Crystals that contain indium: calculated volume per atom, formation energy and minimum direct gap

The table below lists the volume per atom, formation energy and minimum direct gap of 9 crystals that contain indium, calculated at the PBEsol level with VASP.

```
crystal              volume per atom (Å³)  formation energy (eV/atom)  minimum direct gap (eV)
Al5In3Sb4As2P2 (Cm)                 27.00                     -0.1883                    0.455
AlInO3 (R-3)                        10.56                     -2.3621                    2.804
Sc6AlInN8 (P-42m)                   13.87                     -1.4451                    2.156
InAlN2 (Pmc2_1)                     12.75                     -0.7412                    1.336
Na3InF6 (P2_1/c)                    13.57                     -2.6929                    5.247
AlInAsP (Cm)                        24.03                     -0.3311                    1.020
Sr2TaInO6 (P4/mmm)                  13.69                     -2.6948                    2.317
ScInN2 (P2/m)                       11.90                     -0.9302                    1.351
Al3In2AsP4 (Imm2)                   22.72                     -0.4023                    1.383
```

The minimum direct gap is largest for Na3InF6 (5.247 eV) and smallest for Al5In3Sb4As2P2 (0.455 eV). In general, a higher formation energy goes along with a smaller minimum direct gap in this set. For AlInO3 and Sr2TaInO6 the tendency does not hold. With -2.3621 eV/atom, the formation energy of AlInO3 is higher than the -2.6948 eV/atom of Sr2TaInO6, yet its minimum direct gap, 2.804 eV, is larger than 2.317 eV.